I calculated the density and mean nearest-neighbour distance for 13 crystals that contain iridium with MACE-MPA-0, using MACE 0.3.16, and put the results in the table below. Mean atomic mass is just worked out from the formula, so it isn't a computed result like the other columns.

| crystal | mean atomic mass (u) | density (g/cm³) | mean nearest-neighbour distance (Å) |
|---|---|---|---|
| IrW (Cmmm) | 188 | 20.39 | 2.705 |
| Co2NiCu3Ir2 (P1) | 94 | 12.60 | 2.507 |
| TiAlIrRu (P4mm) | 92 | 10.76 | 2.629 |
| Pd3Ir3Si2Ge (P-6) | 114 | 13.04 | 2.471 |
| Cs2Rb2CuIrC4 (P3m1) | 74 | 4.49 | 2.201 |
| Co3Ir (P-6m2) | 92 | 12.66 | 2.490 |
| CoIrSi2 (Pmc2_1) | 77 | 9.80 | 2.316 |
| RhIr3O8 (P2/m) | 67 | 10.10 | 1.977 |
| PdIr (P-3m1) | 149 | 16.69 | 2.725 |
| InPt2Ir (P4/mmm) | 174 | 17.81 | 2.838 |
| Ga4Co3Ir (Im-3m) | 81 | 10.59 | 2.545 |
| IrRu (P4/nmm) | 147 | 17.16 | 2.703 |
| CoIr (P3m1) | 126 | 15.98 | 2.532 |

The mean nearest-neighbour distance ranges from 1.977 Å for RhIr3O8 up to 2.838 Å for InPt2Ir. There is a general tendency for the mean nearest-neighbour distance to be larger where the mean atomic mass is higher, with some exceptions. Pd3Ir3Si2Ge and Ga4Co3Ir go against it. The mean atomic mass of Pd3Ir3Si2Ge is higher than that of Ga4Co3Ir (114 u and 81 u), but the mean nearest-neighbour distance of Pd3Ir3Si2Ge is smaller: 2.471 Å compared with 2.545 Å.